The table lists 8 silicon vacancies with their defect formation energy, maximum shift of a host atom and outward shift of the neighbours, calculated with PET-OMAD-S in UPET 0.3.1.

```
crystal  crystal structure                                                                                 defect  defect formation energy (eV)  max. shift of a host atom (Å)  mean outward shift of neighbours (Å)
SiS2                 I-42d                                                           Si vacancy, cell of 29 atoms                         4.128                           0.88                                 −0.51
Si2Ge5C               P3m1  Si vacancy (next to 4 Ge), −0.5% biaxial strain in the (0001) plane, cell of 31 atoms                         1.644                           0.48                                 −0.31
HfTiSi4               Amm2                                             Si vacancy (site 1 of 4), cell of 29 atoms                         1.021                           0.20                                 −0.02
W3MoSi8               Immm                                             Si vacancy (site 3 of 3), cell of 35 atoms                         2.161                           0.14                                 −0.02
Si                I4_1/amd                                                           Si vacancy, cell of 31 atoms                         1.153                           0.12                                  0.04
TaSiAs              P4/nmm                                                           Si vacancy, cell of 23 atoms                         1.935                           0.11                                 −0.04
Ta2Si               I4/mcm                                                           Si vacancy, cell of 23 atoms                         3.267                           0.06                                 −0.05
Hf3Si2              P4/mbm                                                           Si vacancy, cell of 29 atoms                         1.018                           0.04                                 −0.01
```

- Comparing any two crystals, the one with the larger outward shift of the neighbours usually has the lower defect formation energy.
- The Si vacancy in W3MoSi8 and the Si vacancy in Si2Ge5C go against this tendency: the Si vacancy in W3MoSi8 has the larger outward shift of the neighbours (−0.02 Å against −0.31 Å), yet its defect formation energy, 2.161 eV, is higher than that of the Si vacancy in Si2Ge5C, 1.644 eV.
- The defect formation energy ranges from 1.018 eV for the Si vacancy in Hf3Si2 to 4.128 eV for the Si vacancy in SiS2.

Each defect energy is for a neutral defect, with the pure elements as the source and sink of atoms.